Calculations with PW91 in SIESTA were carried out for 9 crystals of space group I-4m2. The table lists the resulting mean nearest-neighbour distance, formation energy and density. It was taken into account that PW91 usually overestimates volumes slightly, which makes densities slightly too low.

```
crystal    mean nearest-neighbour distance (Å)  formation energy (eV/atom)  density (g/cm³)
GeSb2S4                                   2.74                     -0.2580            4.392
CdHg4Se5                                  2.71                     -0.3985            7.097
Si9Ge                                     2.39                      0.0075            2.568
Si9C                                      2.27                      0.1645            2.385
Sc5Sb2N7                                  2.16                     -1.0792            4.174
LiCr4BiO8                                 2.04                     -2.0089            5.637
LiCr4SbO8                                 2.02                     -2.0015            4.850
MnCoCu2O4                                 2.02                     -0.8588            6.393
LiCr4AsO8                                 2.00                     -1.9886            4.562
```

Si9C came out with the highest formation energy, 0.1645 eV/atom. At the other end, LiCr4BiO8 gave -2.0089 eV/atom. In most cases, the crystals with the larger mean nearest-neighbour distance also showed the higher formation energy. Against the tendency, GeSb2S4 shows a larger mean nearest-neighbour distance than Si9C (2.74 Å vs. 2.27 Å), while its formation energy is lower (-0.2580 eV/atom vs. 0.1645 eV/atom). Of the entries, 3 contain chromium. Their mean formation energy was -1.9997 eV/atom, against -0.4037 eV/atom for the others. For LiCr4AsO8 -1.9886 eV/atom, LiCr4SbO8 -2.0015 eV/atom, LiCr4BiO8 -2.0089 eV/atom, with one element moving down its group, each step gave a lower formation energy. MnCoCu2O4 (2.02 Å) and LiCr4AsO8 (2.00 Å) were nearly equal in mean nearest-neighbour distance. The formation energy, however, was -0.8588 eV/atom for MnCoCu2O4 and -1.9886 eV/atom for LiCr4AsO8.